The table below gives the shear modulus, Debye temperature and minimum optical phonon frequency of 11 crystals of space group Cm. I calculated all values with Stillinger-Weber in LAMMPS.

| crystal | shear modulus (GPa) | elastic Debye temperature (K) | min. optical phonon at Γ (cm⁻¹) |
|---|---|---|---|
| ZnCdHg4Se6 | 22 | 192.36 | 52.03 |
| Zn3Hg5Se4S4 | 26 | 220.50 | 37.99 |
| Zn2Cd3HgTe6 | 19 | 185.39 | 44.71 |
| ZnCd3Se4 | 32 | 263.04 | 74.82 |
| ZnCdHg4Te6 | 16 | 155.19 | 42.25 |
| Cd6TeSe5 | 29 | 240.64 | 55.47 |
| Zn6Cd2SeS7 | 33 | 328.18 | 58.77 |
| ZnCd2Hg3Te6 | 17 | 163.45 | 44.57 |
| ZnCdHg4S6 | 26 | 227.86 | 61.03 |
| Hg5Te4Se | 15 | 142.77 | 41.30 |
| Zn3CdHgTe5 | 19 | 185.12 | 39.19 |

Zn6Cd2SeS7 has the highest Debye temperature in the table, at 328.18 K, while Hg5Te4Se has the lowest, at 142.77 K. The table shows a general trend of higher Debye temperatures in crystals with higher shear moduli. Crystals that contain mercury, of which there are 8, average 184.08 K in Debye temperature, while the others average 277.29 K. Calculations of this kind do not show whether all of these crystals can be made, and some of them exist only on paper.